Electron affinity and band gap across films that contain oxygen

Here are calculated electron affinity and band gap for 12 films that contain oxygen. The calculations were done with WC in Quantum ESPRESSO 7.5. The crystal structures were relaxed with PBEsol before these calculations.

```
crystal          crystal structure                    film  electron affinity (eV)  band gap (eV)
GeO2(001)                        –  7 Å, Ge at the surface                     6.4          0.588
SiO2(0001)                  P3_221                   5.5 Å                     4.8          3.440
SiGeN2O(010)                    Cm                   8.9 Å                     4.6          1.956
Zr3W2O10(110)                    –   7 Å, W at the surface                     4.6          0.312
Pb3Se2C3O7(010)                  –  8 Å, Se at the surface                     3.4          1.728
HfO2(001)                   rutile                   9.6 Å                     2.0          3.970
Sc2TiSiO7(010)                  Cm                   4.3 Å                     2.1          3.242
SnSiO4(010)                   Cmmm                  12.9 Å                     5.8          1.496
ZnO(10-10)                wurtzite                  11.2 Å                     5.0          0.861
YCuSO(11-20)                   R3m                   5.7 Å                     2.4          1.466
Y2Si2O7(110)                  C2/m                  16.1 Å                     2.0          4.313
PbCO3(010)                       –   8 Å, O at the surface                     3.3          3.561
```

Sorting by band gap puts the crystals roughly, but not exactly, in order of falling electron affinity. One case against the trend: for SiO2(0001) the band gap is 3.440 eV and the electron affinity is 4.8 eV, for YCuSO(11-20) the band gap is 1.466 eV and the electron affinity is 2.4 eV. The larger band gap here comes with the larger electron affinity. Of all entries, Y2Si2O7(110) has the largest band gap, at 4.313 eV, and Zr3W2O10(110) has the smallest, at 0.312 eV.